Calculated formation energy and band gap for crystals of space group I4_1/amd

Using CP2K 2026.2 at the PBE+D3(BJ) level, we computed the formation energy and band gap of 7 crystals of space group I4_1/amd. The table collects these results.

```
crystal,formation energy (eV/atom),band gap (eV)
SiO2,-2.617,5.904
SrCl2,-2.541,5.506
NaBiS2,-0.875,0.744
Sn2O,-0.506,0.000
Sn2P,0.019,0.000
Sn2N,0.419,0.000
Sn2C,1.060,0.000
```

Compare the formation energy with the band gap: where the first is higher, the second is usually smaller. If we take only the 4 crystals that contain tin, we find a mean formation energy of 0.248 eV/atom, compared with −2.011 eV/atom for all others. The formation energy ranges from −2.617 eV/atom for SiO2 to 1.060 eV/atom for Sn2C.